The elastic constant C13 and longitudinal speed of sound of crystals of three elements from calculation

For each of 10 crystals of three elements, we calculated the elastic constant C13 and longitudinal speed of sound with PET-OMat-S, using UPET, and the results are collected in the table below.

| crystal | structure | C13 (GPa) | longitudinal speed of sound (km/s) |
|---|---|---|---|
| CuGeTe2 | P4/mmm | 23.90 | 3.48 |
| Al5In3Au4 | P-42m | 66.95 | 3.65 |
| TiGa2Ag | I-4m2 | 71.80 | 4.03 |
| AlAgS2 | P3m1 | 47.09 | 4.53 |
| CoNiPd2 | P3m1 | 113.94 | 4.96 |
| Hf2TaSi2 | P4/mbm | 107.15 | 5.18 |
| Fe3Ni2Pt | P4/mmm | 132.57 | 5.19 |
| TiNbCo2 | P4/mmm | 143.20 | 5.78 |
| HfVN2 | P4/mmm | 98.55 | 6.40 |
| VMnP2 | P-3m1 | 157.12 | 7.02 |

At one end of the range is VMnP2, whose longitudinal speed of sound is highest in the table at 7.02 km/s, and at the other end is CuGeTe2, whose longitudinal speed of sound is lowest, at 3.48 km/s. The elastic constant C13 follows the longitudinal speed of sound fairly well here. In most pairs of crystals, the one with the higher longitudinal speed of sound also has the higher elastic constant C13. Look at HfVN2 and CoNiPd2 to see that the rule is not strict: HfVN2 has a higher longitudinal speed of sound (6.40 km/s against 4.96 km/s), but a lower elastic constant C13 (98.55 GPa against 113.94 GPa).